The table lists minimum direct gaps for 9 crystals that contain barium, calculated with PBE+D3(BJ) in Quantum ESPRESSO. The calculations use structures relaxed previously with PBE. The mean atomic mass is taken from the formula, not computed.

| crystal | structure | minimum direct gap (eV) | mean atomic mass (u) |
|---|---|---|---|
| Rb2BaSrBr6 | P2_1/c | 4.4 | 87.53 |
| BaCu2Se2 | I4/mmm | 0.5 | 84.47 |
| BaCSNCl | P2_1/m | 4.2 | 46.17 |
| CsBa2PCl2 | P-6m2 | 1.3 | 84.91 |
| BaHgO2 | R-3m | 2.9 | 92.48 |
| Ba2I2O | Cmmm | 2.7 | 108.89 |
| RbBa2PCl2 | P-6m2 | 1.3 | 77.00 |
| Ba2Cl2O | Cmmm | 3.2 | 72.31 |
| BaZnO2 | P3_121 | 2.3 | 58.68 |

No consistent trend links mean atomic mass and minimum direct gap in these data. Rb2BaSrBr6 has the largest minimum direct gap in the table (4.4 eV), and BaCu2Se2 has the smallest minimum direct gap (0.5 eV).